What follows is a table of Poisson's ratio, linear thermal expansion coefficient at 300 K, minimum optical phonon frequency and maximum zone-centre phonon frequency without LO shift for 15 crystals of two elements, all of it calculated with LDA in Quantum ESPRESSO 7.5.

| crystal | Poisson's ratio | linear thermal expansion at 300 K (×10⁻⁶/K) | min. optical phonon at Γ (cm⁻¹) | max. phonon at Γ, no LO shift (cm⁻¹) |
|---|---|---|---|---|
| SrCl2 (fluorite) | 0.33 | 19.6 | 155.7 | 192 |
| HgF2 (fluorite) | 0.42 | 19.1 | 207.5 | 244 |
| Mg2Si (antifluorite) | 0.18 | 13.7 | 264.1 | 287 |
| SrF2 (fluorite) | 0.31 | 15.3 | 236.6 | 301 |
| Na2O (antifluorite) | 0.24 | 23.4 | 253.0 | 310 |
| CoSi2 (fluorite) | 0.33 | 7.8 | 345.5 | 349 |
| Al2Ru (Fddd) | 0.25 | 7.9 | 135.5 | 476 |
| RuP2 (Pnnm) | 0.21 | 4.6 | 194.0 | 517 |
| OsP2 (Pnnm) | 0.21 | 4.3 | 157.1 | 543 |
| Li2O (antifluorite) | 0.17 | 17.3 | 480.7 | 562 |
| AlN (wurtzite) | 0.26 | 2.8 | 238.2 | 731 |
| ZrB2 (P6/mmm) | 0.14 | 4.5 | 467.5 | 798 |
| CaH2 (fluorite) | 0.22 | 11.0 | 729.8 | 961 |
| NbH2 (fluorite) | 0.32 | 4.1 | 1136.1 | 1316 |
| VH2 (fluorite) | 0.29 | 4.5 | 1236.7 | 1409 |

I see a general tendency for the maximum zone-centre phonon frequency without LO shift to be lower when the linear thermal expansion coefficient at 300 K is larger. It is a tendency, not a law. The rule does not hold for Li2O compared with CoSi2. Its linear thermal expansion coefficient at 300 K is larger (17.3 ×10⁻⁶/K versus 7.8 ×10⁻⁶/K), but its maximum zone-centre phonon frequency without LO shift is higher (562 cm⁻¹ versus 349 cm⁻¹). The linear thermal expansion coefficients at 300 K range from 2.8 ×10⁻⁶/K for AlN up to 23.4 ×10⁻⁶/K for Na2O.